## Properties of crystals of space group P-4m2: mean nearest-neighbour distance and density

This table gives calculated mean nearest-neighbour distance and density for 15 crystals of space group P-4m2. The calculations used WC and were run in GPAW.

```
crystal     mean nearest-neighbour distance (Å)  density (g/cm³)
Si7Sn                                     2.391            3.028
LiInSe2                                   2.539            4.511
AlB3P4                                    2.031            2.812
GaAlN2                                    1.918            4.634
Zr3HfO8                                   2.069            7.298
GaAlP2                                    2.370            3.206
Al2AsP                                    2.401            3.062
LuTaO4                                    2.073           10.511
Si7C                                      2.213            2.503
Al3GaAs2P2                                2.406            3.466
ZnBeTe2                                   2.494            5.508
Hg2SeS                                    2.589            7.767
Si2GeSn                                   2.473            4.263
ScAl2Ga3N6                                1.952            4.618
SiGeSn2C4                                 2.015            5.996
```

Among these crystals, Hg2SeS shows the largest mean nearest-neighbour distance (2.589 Å), while GaAlN2 shows the smallest (1.918 Å). For the crystals listed, the mean nearest-neighbour distance varies without any clear dependence on the density.